### Films that contain oxygen compared by ionisation energy, band gap and mean nearest-neighbour distance

Each row of the table is one of 9 films that contain oxygen, and the columns give the ionisation energy, band gap and mean nearest-neighbour distance. These values were obtained by calculation with r2SCAN in the unnamed code.

| crystal | crystal structure | film | ionisation energy (eV) | band gap (eV) | mean nearest-neighbour distance (Å) |
|---|---|---|---|---|---|
| SiGeN2O(100) | P2_1 | 19.1 Å | 6.999 | 3.657 | 1.683 |
| Al3GaO6(11-20) | R-3 | 9.8 Å | 8.067 | 4.130 | 1.799 |
| CuScO2(11-20) | – | 10 Å, Sc at the surface | 4.293 | 2.600 | 1.867 |
| RuWO4(001) | P-42_1m | 11.3 Å | 5.724 | 0.373 | 1.874 |
| AlBiO3(11-20) | R-3 | 10.1 Å | 6.019 | 3.029 | 1.910 |
| YNbO4(010) | C2/c | 16.4 Å | 7.405 | 3.841 | 1.937 |
| MgZnO2(11-20) | R-3m | 6.0 Å | 5.040 | 1.386 | 1.990 |
| Ca2PtO4(100) | Pbam | 8.6 Å | 4.318 | 0.627 | 2.087 |
| Mg4ZnO5(010) | Immm | 8.4 Å | 5.094 | 3.401 | 2.094 |

In this table, ionisation energy and band gap tend to move in the same direction, with a higher ionisation energy in most cases pairing with a larger band gap. The trend breaks for RuWO4(001) and CuScO2(11-20): RuWO4(001) has a higher ionisation energy (5.724 eV, against 4.293 eV for CuScO2(11-20)), but the band gap of RuWO4(001) is smaller, at 0.373 eV against 2.600 eV. The highest ionisation energy belongs to Al3GaO6(11-20) (8.067 eV), the lowest to CuScO2(11-20) (4.293 eV).